Calculated maximum zone-centre phonon frequency without LO shift, bulk modulus and mean nearest-neighbour distance of crystals of space group Cmcm

Below are 14 crystals of space group Cmcm with their maximum zone-centre phonon frequency without LO shift, bulk modulus and mean nearest-neighbour distance. All values come from PBEsol calculations run in VASP.

\begin{tabular}{lrrr}
\hline
crystal & max. phonon at Γ, no LO shift (cm⁻¹) & bulk modulus (GPa) & mean nearest-neighbour distance (Å) \\
\hline
LaPt & 131 & 95.37 & 3.0039 \\
K2AuBi & 155 & 16.77 & 3.1265 \\
K2AuSb & 183 & 18.97 & 3.0892 \\
AgAuTe & 191 & 42.05 & 2.6930 \\
YGe & 212 & 87.20 & 2.7944 \\
Ni2W & 277 & 281.00 & 2.5132 \\
Ge & 304 & 59.08 & 2.4543 \\
BaSi & 348 & 36.16 & 2.9212 \\
TiSi2 & 467 & 140.96 & 2.4862 \\
CsAgO & 520 & 22.29 & 2.3394 \\
LiTi2N3 & 790 & 140.97 & 1.9327 \\
VAlB & 862 & 182.01 & 2.0848 \\
MgMoO4 & 951 & 61.87 & 1.8134 \\
TaSbO5 & 966 & 205.54 & 1.8962 \\
\hline
\end{tabular}

The largest mean nearest-neighbour distance in the table belongs to K2AuBi (3.1265 Å), the smallest to MgMoO4 (1.8134 Å). Crystals with a larger mean nearest-neighbour distance mostly have a lower maximum zone-centre phonon frequency without LO shift. The tendency does not hold for BaSi and AgAuTe. With a mean nearest-neighbour distance of 2.9212 Å against 2.6930 Å, BaSi still has a maximum zone-centre phonon frequency without LO shift of 348 cm⁻¹, which is higher than the 191 cm⁻¹ of AgAuTe.